For 7 point defects in crystals that contain gallium, the table gives substitution energy, distance to the site's neighbours and change in volume per atom as calculated with PBEsol in VASP 6.6.1.

| crystal | crystal structure | defect | substitution energy (eV) | mean distance to neighbours (Å) | change in volume (%) |
|---|---|---|---|---|---|
| ThGa2 | P6/mmm | Pb-doped, −0.75% biaxial strain in the (0001) plane, cell of 24 atoms | 1.8 | 2.577 | 1.1 |
| ScGa2InO6 | R3 | Zn-doped, cell of 40 atoms | 2.3 | 2.163 | -1.0 |
| GaBP2 | P3m1 | Si-doped, cell of 36 atoms | 0.6 | 2.218 | -0.8 |
| AlGa5N6 | R3 | C-doped, cell of 48 atoms | 3.9 | 1.948 | 0.5 |
| Al4GaInAs6 | C222 | S-doped, cell of 24 atoms | 0.1 | 2.462 | -0.5 |
| GaIn2N3 | P3m1 | Zn-doped, cell of 36 atoms | 2.1 | 2.103 | 0.0 |
| Al2Ga3SbAs4 | R3m | P-doped, cell of 30 atoms | -0.1 | 2.402 | -0.8 |

The highest substitution energy in the table belongs to C-doped AlGa5N6, 3.9 eV, the lowest to P-doped Al2Ga3SbAs4, -0.1 eV. Substitution energy and distance to the site's neighbours tend to move in opposite directions, a higher substitution energy mostly paired with a smaller distance to the site's neighbours. Against this tendency, Pb-doped ThGa2 has a higher substitution energy than P-doped Al2Ga3SbAs4 (1.8 eV against -0.1 eV) and yet a larger distance to the site's neighbours (2.577 Å against 2.402 Å). Defect energies are for neutral defects, with atoms exchanged with the pure elements.